## The elastic constant C44, bulk modulus and density of crystals that contain rhodium

For 14 crystals that contain rhodium we have calculated the elastic constant C44, bulk modulus and density with MACE-MPA-0, using MACE 0.3.16, and the results are collected in the following table.

| crystal | structure | C44 (GPa) | bulk modulus (GPa) | density (g/cm³) |
|---|---|---|---|---|
| CoNiRh4S8 | F-43m | 38 | 103 | 5.7 |
| PtRh5B6 | R32 | 139 | 285 | 10.4 |
| RhIrW6 | Pm-3 | 84 | 346 | 19.0 |
| LaInRh2Pb | I4mm | 11 | 79 | 9.4 |
| Cu2PtRh | I-4m2 | 89 | 177 | 13.0 |
| AlCo2Rh | R-3m | 79 | 177 | 8.2 |
| Ti2CuRh | P4/mmm | 64 | 144 | 7.4 |
| Al6RhIr5 | P4/mmm | 131 | 253 | 12.5 |
| Co4AgRh | P-6 | 51 | 153 | 9.6 |
| Zr2AuRhSn2 | R3m | 45 | 117 | 9.0 |
| Ti2NiRh | P4/mmm | 54 | 153 | 7.5 |
| Co3RhSi4 | R3 | 118 | 240 | 7.1 |
| Li4MgRh2Pb | R3m | 16 | 54 | 6.0 |
| FeNi2Rh | P3m1 | 63 | 183 | 9.3 |

As a broad tendency, the crystals with the higher elastic constant C44 are also those with the higher bulk modulus, but the tendency admits exceptions. Exceptions exist, and Al6RhIr5 and RhIrW6 provide one. Although Al6RhIr5 has the higher elastic constant C44 of the two, 131 GPa against 84 GPa, its bulk modulus of 253 GPa is lower than that of RhIrW6, 346 GPa.